Each row is one of 9 crystals of space group P-6m2. The columns hold volume per atom and formation energy. The values come from SevenNet-0 calculations run in SevenNet.

<table>
<tr><th>crystal</th><th>volume per atom (Å³)</th><th>formation energy (eV/atom)</th></tr>
<tr><td>YSc2AlO6</td><td>12.55</td><td>-3.2468</td></tr>
<tr><td>K2SeO</td><td>28.12</td><td>-0.8943</td></tr>
<tr><td>NbCo6Mo</td><td>11.85</td><td>-0.1416</td></tr>
<tr><td>Al2CuAg</td><td>15.55</td><td>-0.0943</td></tr>
<tr><td>IrRu5</td><td>14.13</td><td>0.0333</td></tr>
<tr><td>RhRu5</td><td>14.02</td><td>0.0413</td></tr>
<tr><td>Rh3Ru7</td><td>14.11</td><td>0.0489</td></tr>
<tr><td>CoRu5</td><td>13.41</td><td>0.0889</td></tr>
<tr><td>Co3Cu5</td><td>12.65</td><td>0.3455</td></tr>
</table>

No clear trend links formation energy and volume per atom in these data. The formation energy ranges from -3.2468 eV/atom for YSc2AlO6 to 0.3455 eV/atom for Co3Cu5.